Here are the maximum atomic spin moment and gap between filled and empty levels I calculated for 7 point defects in crystals that contain germanium, using PBE+D3 as implemented in GPAW 26.7.0. The crystal structures themselves had been relaxed beforehand with PBEsol.

| crystal | crystal structure | defect | max. spin moment of an atom (μB) | gap between filled and empty levels (eV) |
|---|---|---|---|---|
| Al2Ga2GeO8 | Cm | Ga vacancy (4-fold site), cell of 25 atoms | 0.42 | 0.00 |
| Si2GeN4 | P2_1/m | Si vacancy (site 1 of 2), cell of 27 atoms | 0.36 | 0.00 |
| Si2Ge3SnN8 | Pm | Ge vacancy (site 2 of 3), cell of 27 atoms | 0.34 | 0.00 |
| SiGeO4 | P-42_1m | 12.5% N | 0.29 | 0.37 |
| Si3GeO8 | P-4 | Ga-doped, cell of 24 atoms | 0.27 | 0.27 |
| Si3Ge3N8 | R3 | N interstitial, cell of 29 atoms | 0.16 | 0.55 |
| GeO2 | P4_12_12 | Al-doped, cell of 24 atoms | 0.12 | 0.12 |

The gap between filled and empty levels tends to move opposite to the maximum atomic spin moment, in the sense that crystals whose maximum atomic spin moment is larger mostly have a smaller gap between filled and empty levels. An example that does not follow the pattern is SiGeO4 with 12.5% N, whose maximum atomic spin moment of 0.29 μB exceeds the 0.12 μB of Al-doped GeO2, while the gap between filled and empty levels of SiGeO4 with 12.5% N (0.37 eV) is larger than that of Al-doped GeO2 (0.12 eV).